# Exercise: density of states near the Fermi level and work function across films with (101) faces

Consider 17 films with (101) faces. For each of them, density of states near the Fermi level and work function were calculated with HSE06, using the unnamed plane-wave code, and the results are collected in the table. Structural relaxation was not part of these runs: it had been done before with r2SCAN.

```
crystal        crystal structure    film  DOS within 0.2 eV of the Fermi level (states/eV per atom)  work function (eV)
Ti2Pd(101)                I4/mmm   5.9 Å                                                      0.828               3.459
Nb8Ru(101)                I4/mmm   6.1 Å                                                      0.782               3.623
Nb2Ni(101)                I4/mcm  11.4 Å                                                      0.777               4.112
V8Pt(101)                 I4/mmm   8.6 Å                                                      0.722               3.765
V4W3(101)                 I4/mmm   9.1 Å                                                      0.683               3.967
Ta3WMo2(101)              P4/mmm   6.1 Å                                                      0.547               3.850
Ni4Mo(101)                  I4/m  11.9 Å                                                      0.534               4.660
Ti2N(101)                 rutile   7.7 Å                                                      0.522               2.989
Nb4Sn3(101)               I4/mmm   7.0 Å                                                      0.456               3.679
Zr2TaGe2(101)             P4/mbm   9.9 Å                                                      0.436               3.825
NiPdSn4(101)              P4/mmm  11.0 Å                                                      0.417               4.318
Ti5Ru4W(101)              P4/mmm   9.0 Å                                                      0.362               3.537
Mg2TaPt3(101)             P4/mmm  11.1 Å                                                      0.350               4.195
La2BiTe(101)            I4_1/amd  11.6 Å                                                      0.348               3.200
CrAl(101)                 P4/nmm  10.6 Å                                                      0.344               3.688
Cu2Ag3(101)               P4/nmm  11.2 Å                                                      0.248               4.147
Ti4AlRu5(101)             P4/mmm  11.9 Å                                                      0.229               3.474
```

Reading down the column, Ti2Pd(101) has the highest density of states near the Fermi level, 0.828 states/eV per atom, and Ti4AlRu5(101) the lowest, 0.229 states/eV per atom. For this set, knowing density of states near the Fermi level tells us little about work function. Similar density of states near the Fermi level does not guarantee similar work function, as Mg2TaPt3(101) (0.350 states/eV per atom, 4.195 eV) and La2BiTe(101) (0.348 states/eV per atom, 3.200 eV) show. Splitting the table helps. For the 3 crystals that contain niobium, the mean density of states near the Fermi level is 0.672 states/eV per atom, and for the remaining ones it is 0.469 states/eV per atom.